Here you find calculated formation energy and lattice parameter a for 10 crystals of space group F-43m that contain sulfur. The method is PBEsol, and the program is the unnamed code.

```
crystal    formation energy (eV/atom)   a (Å)
Fe3S4                          −0.518   9.238
ReTeS                          −0.433  10.027
LiZr4CuS8                      −1.509  10.369
CsHgMoS4                       −0.327  10.984
MgIn4HgS8                      −0.692  10.818
LiHf4CuS8                      −1.482  10.296
CsInMoS4                       −0.426  11.437
Cu8SeSO2                       −0.144   9.202
LiTi4CuS8                      −1.334   9.932
Ag8S3O                          0.043  10.360
```

Cu8SeSO2 has the smallest lattice parameter a of all entries. CsInMoS4 has the largest lattice parameter a. Knowing the lattice parameter a of a crystal in this table does not help you guess its formation energy.